The table below gives the mean nearest-neighbour distance and surface energy of 11 films with (11-20) faces. All values were calculated with MACE-MPA-0 in MACE 0.3.16.

```
crystal	crystal structure	film	mean nearest-neighbour distance (Å)	surface energy (J/m²)
AlAgO2(11-20)	P6_3/mmc	4.3 Å	1.886	1.187
ScInCu2O4(11-20)	P-3m1	8.3 Å	1.909	0.923
GaCuSO(11-20)	P3m1	3.5 Å	2.014	-0.021
RhAgO2(11-20)	R-3m	6.2 Å	2.020	1.054
BaSb2O6(11-20)	P-31m	8.1 Å	2.050	0.980
MgZnSeS(11-20)	R3m	4.0 Å	2.349	0.310
MoP(11-20)	WC type	9.7 Å	2.401	2.249
Li2AlAuAs2(11-20)	R3m	8.5 Å	2.513	0.271
AlInSbAs(11-20)	P3m1	13.0 Å	2.565	0.448
IrRu(11-20)	WC type	9.5 Å	2.637	3.150
MnCrTe2(11-20)	R3m	6.6 Å	2.684	0.342
```

For this set of crystals, the mean nearest-neighbour distance and the surface energy appear to vary independently of each other. The largest mean nearest-neighbour distance in the table belongs to MnCrTe2(11-20), at 2.684 Å. The smallest belongs to AlAgO2(11-20), at 1.886 Å.